The table below lists surface energy and work function for 6 films with (111) faces that contain germanium. All values were calculated with PBEsol in GPAW.

| crystal | crystal structure | film | surface energy (J/m²) | work function (eV) |
|---|---|---|---|---|
| RuGe2(111) | fluorite | 13.5 Å | 0.8 | 4.684 |
| Mn3Ge(111) | Cu3Au type | 10.4 Å | 2.1 | 4.745 |
| Cs2GeI6(111) | Fm-3m | 19.6 Å | 0.1 | 5.482 |
| Ge(111) | Pm-3m | 6.2 Å | 1.1 | 4.716 |
| Fe3Ge(111) | Cu3Au type | 4.1 Å | 1.9 | 4.826 |
| Ni3Ge(111) | Cu3Au type | 8.1 Å | 2.0 | 4.993 |

In this table the surface energy and the work function show no clear relation. The work function ranges from 4.684 eV for RuGe2(111) to 5.482 eV for Cs2GeI6(111).